In the table that follows, 10 crystals of space group P-43m are listed together with their elastic constant C12, Poisson's ratio, shear modulus and maximum zone-centre phonon frequency without LO shift. These values were not measured but calculated, with MACE-MPA-0 in MACE.

```
crystal     C12 (GPa)  Poisson's ratio  shear modulus (GPa)  max. phonon at Γ, no LO shift (cm⁻¹)
V4Ni4Si3Pb      104.3             0.33                54.46                                321.78
Ge5C3           149.7             0.35                60.07                                537.77
Y2Mg3As4         38.1             0.38                12.91                                267.73
Y2Mg3Sb4         32.1             0.44                 5.32                                231.80
Al4Sb3P          45.1             0.29                28.82                                338.74
Nb2Cd3Bi4        42.5             0.42                 8.06                                137.16
Y2Mg3Bi4         32.0             0.45                 4.44                                221.80
SrLiIn3P4        45.6             0.38                13.90                                320.61
In3BN4          132.1             0.33                64.26                                653.89
Y2Mg3P4          44.2             0.38                15.14                                341.75
```

Crystals with a higher shear modulus tended to have a lower Poisson's ratio. An exception was found in Ge5C3 and Al4Sb3P. Although the shear modulus was higher for Ge5C3 (60.07 GPa) than for Al4Sb3P (28.82 GPa), the Poisson's ratio of Ge5C3 was higher: 0.35 against 0.29.

The values of the Poisson's ratio spanned the range between Al4Sb3P, with 0.29, and Y2Mg3Bi4, with 0.45. The 4 crystals that contain yttrium had a mean Poisson's ratio of 0.41, the others one of 0.35.